Here the calculated density of states near the Fermi level and outward shift of the neighbours are shown for 7 point defects in crystals that contain aluminium. The values come from PBEsol calculations carried out in Quantum ESPRESSO 7.5.

| crystal | crystal structure | defect | DOS within 0.4 eV of the Fermi level (states/eV per atom) | mean outward shift of neighbours (Å) |
|---|---|---|---|---|
| Sc3AlN | Pm-3m | Al-on-N antisite, cell of 40 atoms | 0.47 | 0.18 |
| AlRu | CsCl type | Al-on-Ru antisite, cell of 32 atoms | 0.64 | 0.10 |
| Zr4Al2CN | P-3m1 | N vacancy, cell of 31 atoms | 0.50 | 0.06 |
| Al4CuRu | R-3m | Cu-on-Ru antisite, cell of 24 atoms | 0.38 | 0.02 |
| Al3CoCu2 | P4/mmm | Co-on-Al antisite (next to 6 Al and 8 Cu), cell of 24 atoms | 0.43 | -0.02 |
| TaNbAl6 | C2/m | Al vacancy (next to 8 Al, 2 Nb and 2 Ta), cell of 23 atoms | 0.36 | -0.03 |
| Al5W | P6_322 | Al vacancy (site 1 of 3), cell of 35 atoms | 0.27 | -0.05 |

As a general tendency, the outward shift of the neighbours and the density of states near the Fermi level rise together: crystals whose outward shift of the neighbours is larger usually have a higher density of states near the Fermi level. One exception is the Al-on-N antisite in Sc3AlN compared with the Al-on-Ru antisite in AlRu: its outward shift of the neighbours is larger, 0.18 Å against 0.10 Å, but its density of states near the Fermi level of 0.47 states/eV per atom is lower than the 0.64 states/eV per atom of the Al-on-Ru antisite in AlRu. At 0.64 states/eV per atom, the density of states near the Fermi level of the Al-on-Ru antisite in AlRu is the highest in this set, while the Al vacancy in Al5W has the lowest density of states near the Fermi level, 0.27 states/eV per atom.